Table 1 lists the shear modulus, mean nearest-neighbour distance and Debye temperature of 10 crystals of space group Amm2. I calculated all values with MACE-MPA-0 in MACE.

```
crystal	shear modulus (GPa)	mean nearest-neighbour distance (Å)	elastic Debye temperature (K)
FeCoB2	150.6	1.967	758.8
NiPd5Si3	39.6	2.436	294.7
Ni3Pd2PtSi3	60.8	2.362	359.2
Ti3Al2Ni2Cu3	55.5	2.613	419.6
Ta2Co11NiMo2	105.8	2.492	451.9
Co3PtSi2Ge2	51.6	2.395	337.2
Ti2Ta2AlRu5	94.2	2.640	396.4
MnFeS2O8	28.6	1.590	419.6
Al2In2Sb3As	21.1	2.651	221.3
MgZn2CdO4	26.8	2.016	325.4
```

Of the crystals in the table, FeCoB2 has the highest Debye temperature, 758.8 K, and Al2In2Sb3As has the lowest, 221.3 K. On the whole, the Debye temperature rises with the shear modulus: where the shear modulus is higher, the Debye temperature is mostly higher too. The trend breaks down for Ni3Pd2PtSi3 relative to MnFeS2O8. Its shear modulus is higher, at 60.8 GPa against 28.6 GPa, but its Debye temperature is lower, at 359.2 K against 419.6 K. Of the crystals in the table, 3 contain cobalt. Their Debye temperature averages 516.0 K, against 348.0 K for all others.